The table holds calculated effective hole mass, density and minimum direct gap. It covers 9 crystals that contain oxygen. The method is PBEsol, and the program is ABINIT. The mean atomic mass is not a result of the calculations. It follows from the formula.

\begin{tabular}{lrrrrr}
\hline
crystal & structure & hole mass (mₑ) & density (g/cm³) & mean atomic mass (u) & minimum direct gap (eV) \\
\hline
Zn2Al2O5 & P6\_3/mmc & 1.13 & 4.78 & 29.41 & 2.05 \\
CaZrAl2O6 & P4/mmm & 0.77 & 4.83 & 28.13 & 2.44 \\
KClO3 & P2\_1/m & 6.03 & 2.35 & 24.51 & 5.44 \\
YAsO4 & I4\_1/a & 1.81 & 5.48 & 37.97 & 3.99 \\
NaSbO3 & Cmcm & 1.49 & 5.51 & 38.55 & 0.98 \\
HfSi2GeO8 & I-4m2 & 1.99 & 5.98 & 36.27 & 1.63 \\
LiTaO3 & R-3 & 1.72 & 7.02 & 47.18 & 4.49 \\
ScAlO3 & R3c & 1.11 & 4.11 & 23.99 & 4.89 \\
TiSnPb2O6 & Imm2 & 0.63 & 8.63 & 67.70 & 2.59 \\
\hline
\end{tabular}

The density ranges from 2.35 g/cm³ for KClO3 to 8.63 g/cm³ for TiSnPb2O6. A higher mean atomic mass tends to go with a higher density. Zn2Al2O5 and CaZrAl2O6 run against this tendency. The mean atomic mass of Zn2Al2O5 is higher, at 29.41 u against 28.13 u. Yet its density is lower, at 4.78 g/cm³ against 4.83 g/cm³. The relation used here is simple. Density equals mean atomic mass over volume per atom. For u and Å³, the conversion factor to g/cm³ is 1.6605.